### Minimum direct gaps for a set of crystals that contain tellurium

For 7 crystals that contain tellurium, the table gives minimum direct gaps. The values come from PBEsol calculations run in FLEUR MaX-R8.1. The crystal structures were relaxed beforehand with r2SCAN. The column of mean atomic mass is taken from the formulas alone.

```json
[
  {"crystal": "MgPb2TeO6 (Fm-3m)", "minimum direct gap (eV)": 2.676, "mean atomic mass (u)": 66},
  {"crystal": "Zn2BeTeSe2 (P3m1)", "minimum direct gap (eV)": 1.249, "mean atomic mass (u)": 71},
  {"crystal": "Al2TeSe4 (I4/m)", "minimum direct gap (eV)": 1.787, "mean atomic mass (u)": 71},
  {"crystal": "Cd3TeS2 (Cmc2_1)", "minimum direct gap (eV)": 0.839, "mean atomic mass (u)": 88},
  {"crystal": "Cs2TeBr6 (Fm-3m)", "minimum direct gap (eV)": 2.250, "mean atomic mass (u)": 97},
  {"crystal": "In2TeS (Pmn2_1)", "minimum direct gap (eV)": 1.155, "mean atomic mass (u)": 97},
  {"crystal": "ZnCd2Te3 (P3m1)", "minimum direct gap (eV)": 0.571, "mean atomic mass (u)": 112}
]
```

Crystals with a higher mean atomic mass mostly have a smaller minimum direct gap. Cs2TeBr6 and Zn2BeTeSe2 go against this: Cs2TeBr6 has the higher mean atomic mass of the two (97 u against 71 u), yet its minimum direct gap is larger, 2.250 eV against 1.249 eV. MgPb2TeO6 and ZnCd2Te3 mark the two ends of the range in minimum direct gap, with 2.676 eV and 0.571 eV.